The following 12 films with (001) faces were calculated with PBE in GPAW 26.7.0, and the table reports their ionisation energy, electron affinity and minimum direct gap. The geometries were taken from an earlier relaxation performed with PBEsol.

| crystal | crystal structure | film | ionisation energy (eV) | electron affinity (eV) | minimum direct gap (eV) |
|---|---|---|---|---|---|
| K2MgH2F2(001) | I4/mmm | 6.6 Å | 4.2 | 0.8 | 3.743 |
| KCl(001) | rock salt | 12.5 Å | 6.2 | 1.2 | 4.960 |
| RbAuTe(001) | Pmma | 7.2 Å | 3.6 | 1.7 | 1.932 |
| HfO2(001) | rutile | 8.0 Å | 5.2 | 2.0 | 3.252 |
| TeO2(001) | P4_12_12 | 9.3 Å | 4.8 | 2.4 | 2.557 |
| Si(001) | diamond | 4.1 Å, H-capped | 5.6 | 3.2 | 2.622 |
| Sb2O3(001) | Pccn | 8.1 Å | 5.4 | 3.3 | 2.063 |
| PbTe(001) | rock salt | 12.9 Å | 4.5 | 3.5 | 1.024 |
| Si3Ge(001) | P2/m | 20.1 Å, H-capped | 4.2 | 3.6 | 0.646 |
| MgNb2O5(001) | Cmcm | 4.9 Å | 5.2 | 4.0 | 1.194 |
| Zn3W3Se4O8(001) | – | 7 Å, Se at the surface | 4.7 | 4.4 | 0.658 |
| TiO2(001) | I4_1/amd | 7.2 Å | 6.2 | 4.6 | 1.941 |

There is a general tendency for the minimum direct gap to decrease as the electron affinity increases, with some departures from it. A case that does not fit is the comparison of Si(001) (electron affinity 3.2 eV, minimum direct gap 2.622 eV) with RbAuTe(001) (electron affinity 1.7 eV, minimum direct gap 1.932 eV), where the larger electron affinity is accompanied by a larger minimum direct gap. The minimum direct gap is largest for KCl(001) and smallest for Si3Ge(001), with values of 4.960 eV and 0.646 eV respectively.